### Calculated electron affinity, minimum direct gap and ionisation energy of films that contain indium

For 9 films that contain indium, the table gives the electron affinity, minimum direct gap and ionisation energy as calculated with WC. The calculations were run in PySCF. Before these calculations, the structures had been relaxed with a different method, PBE.

| crystal | crystal structure | film | electron affinity (eV) | minimum direct gap (eV) | ionisation energy (eV) |
|---|---|---|---|---|---|
| In2S3(10-11) | R-3c | 11.0 Å | 5.46 | 0.8 | 6.252 |
| InP(110) | – | 13 Å, P at the surface | 4.30 | 0.9 | 5.250 |
| AlInP2(11-20) | R3m | 4.0 Å | 3.93 | 2.1 | 6.015 |
| InAs(110) | zinc blende | 6.6 Å | 4.49 | 0.8 | 4.949 |
| InBP2(11-20) | P3m1 | 3.7 Å | 4.46 | 0.9 | 5.332 |
| InSb(10-10) | wurtzite | 4.0 Å | 3.74 | 1.4 | 4.831 |
| In3SbP2(110) | – | 13 Å, Sb at the surface | 3.97 | 0.3 | 4.292 |
| AlInSbP(11-20) | P3m1 | 6.4 Å | 4.70 | 0.7 | 5.000 |
| Al2In2SbP3(11-20) | – | 8 Å, Sb at the surface | 3.83 | 1.4 | 5.122 |

Of the crystals in the table, AlInP2(11-20) has the largest minimum direct gap, at 2.1 eV, and In3SbP2(110) has the smallest, at 0.3 eV. As a general tendency, the electron affinity and the minimum direct gap move in opposite directions: crystals whose electron affinity is larger usually have a smaller minimum direct gap. This does not hold for In2S3(10-11) and In3SbP2(110). Although In2S3(10-11) has the larger electron affinity of the two (5.46 eV against 3.97 eV), its minimum direct gap is larger, at 0.8 eV against 0.3 eV. A similar electron affinity does not mean a similar minimum direct gap here. The electron affinity is 3.93 eV for AlInP2(11-20) and 3.97 eV for In3SbP2(110), while the minimum direct gap is 2.1 eV and 0.3 eV.